# Results for crystals of space group Ama2: density and volume per atom

The table lists density and volume per atom for 13 crystals of space group Ama2. All values were calculated with MACE-MPA-0 in MACE.

| crystal | density (g/cm³) | volume per atom (Å³) |
|---|---|---|
| MgGeSbAs | 4.2 | 28.980 |
| ZnCu2GeTe4 | 5.7 | 28.337 |
| MgAg2GeSe4 | 4.8 | 27.039 |
| CdCu2SiSe4 | 5.1 | 23.648 |
| CdCu2GeS4 | 4.4 | 20.722 |
| ZnCu2GeS4 | 4.2 | 19.279 |
| TaNb2Sb | 10.9 | 18.690 |
| Ta2NbSb | 12.9 | 18.588 |
| TiW3 | 15.4 | 16.162 |
| La2YNbO7 | 5.9 | 14.616 |
| CaCO3 | 2.6 | 12.846 |
| MgCoO2 | 3.8 | 12.722 |
| Lu2ScTaO7 | 8.3 | 12.454 |

No clear link between the density and the volume per atom is seen here. Density is the mean atomic mass divided by the volume per atom. With mass in u and volume in Å³, multiply by 1.6605 to get g/cm³.

For MgGeSbAs the volume per atom is 28.980 Å³, the largest value here. For Lu2ScTaO7 it is 12.454 Å³, the smallest value. Splitting the table, the 4 crystals that contain oxygen average 13.159 Å³ in volume per atom. The others average 22.383 Å³.